## Crystals that contain lithium, computed minimum direct gap, refractive index, maximum zone-centre phonon frequency without LO shift and birefringence

Below are 7 crystals that contain lithium. For each, minimum direct gap, refractive index, maximum zone-centre phonon frequency without LO shift and birefringence were calculated with PBE+D3(BJ), using VASP.

| crystal | structure | minimum direct gap (eV) | long-wavelength refractive index | max. phonon at Γ, no LO shift (cm⁻¹) | birefringence, extraordinary less ordinary index |
|---|---|---|---|---|---|
| LiCl | rock salt | 6.65 | 1.738 | 214.90 | 0.000 |
| LiPO3 | R3m | 3.34 | 1.489 | 1246.41 | -0.118 |
| LiI | rock salt | 4.59 | 2.081 | 167.78 | 0.000 |
| LiH2N | I-4 | 3.77 | 1.670 | 3424.35 | 0.016 |
| LiH2N | P4_2/ncm | 3.52 | 1.740 | 3316.64 | -0.045 |
| LiH2N | P-42_1m | 3.96 | 1.737 | 3313.89 | -0.040 |
| Li2ICl | P4mm | 4.74 | 1.868 | 355.21 | 0.061 |

A higher birefringence mostly goes with a larger minimum direct gap. LiH2N (I-4) and LiCl break the trend. The birefringence is higher for LiH2N (I-4) (0.016) than for LiCl (0.000). The minimum direct gap is smaller for LiH2N (I-4) (3.77 eV) than for LiCl (6.65 eV). Split the table by whether the crystals contain hydrogen. The 3 that do have a mean minimum direct gap of 3.75 eV. The others have a mean of 4.83 eV. LiCl has the largest minimum direct gap in the table, 6.65 eV. The smallest minimum direct gap belongs to LiPO3, with 3.34 eV.